Comparison of crystals of space group Pm that contain boron by lattice parameter b, minimum optical phonon frequency and lattice parameter c

The 7 crystals of space group Pm that contain boron in the table were treated with SevenNet-l3i5 in SevenNet, and their lattice parameter b, minimum optical phonon frequency and lattice parameter c are given as calculated.

| crystal | b (Å) | min. optical phonon at Γ (cm⁻¹) | c (Å) |
|---|---|---|---|
| CrCoNi2B4 | 2.96 | 133.3 | 5.44 |
| Mn2FeCoB4 | 2.96 | 163.8 | 5.43 |
| Fe3CoB4 | 3.00 | 163.9 | 5.37 |
| MnCoNi2B4 | 3.01 | 151.6 | 5.41 |
| CoNi2RuB4 | 3.06 | 116.3 | 5.52 |
| NdCoNi2B4 | 3.15 | 111.8 | 6.50 |
| YGa2BN4 | 3.32 | -430.8 | 5.56 |

Crystals with a higher minimum optical phonon frequency tend to have a smaller lattice parameter c. Mn2FeCoB4 is an exception: its minimum optical phonon frequency is higher than that of MnCoNi2B4 (163.8 cm⁻¹ against 151.6 cm⁻¹), yet its lattice parameter c is larger (5.43 Å against 5.41 Å). No crystal in the table exceeds Fe3CoB4 in minimum optical phonon frequency, at 163.9 cm⁻¹, and none falls below YGa2BN4, at -430.8 cm⁻¹.

In the table of phonon frequencies, a negative value marks an imaginary frequency, which shows that the structure is not stable in this form.